# Minimum direct gaps of crystals of space group R3m

The table below lists the minimum direct gaps of 7 crystals of space group R3m, calculated with r2SCAN+D3(BJ) in GPAW 26.7.0. All calculations start from structures previously relaxed with r2SCAN. Unlike the other columns, the mean atomic mass comes from the formula alone, not from the calculations.

```
crystal   mean atomic mass (u)  minimum direct gap (eV)
ZnInAsTe                 95.68                    0.614
In2AsP                   83.88                    0.460
CsIO3                    61.56                    3.422
Ga2AsP                   61.34                    1.500
KIO3                     42.80                    2.860
Al2AsP                   39.96                    2.631
RbClO3                   33.78                    5.674
```

Of all the crystals in the table, RbClO3 has the largest minimum direct gap (5.674 eV) and In2AsP has the smallest minimum direct gap (0.460 eV). Where the minimum direct gap is larger, the mean atomic mass is usually lower. The rule does not hold for every pair. Although CsIO3 has the larger minimum direct gap (3.422 eV, compared with 2.631 eV for Al2AsP), its mean atomic mass of 61.56 u is higher than the 39.96 u of Al2AsP. Among the crystals that contain oxygen, 3 in number, the mean minimum direct gap is 3.985 eV, against 1.301 eV among the others.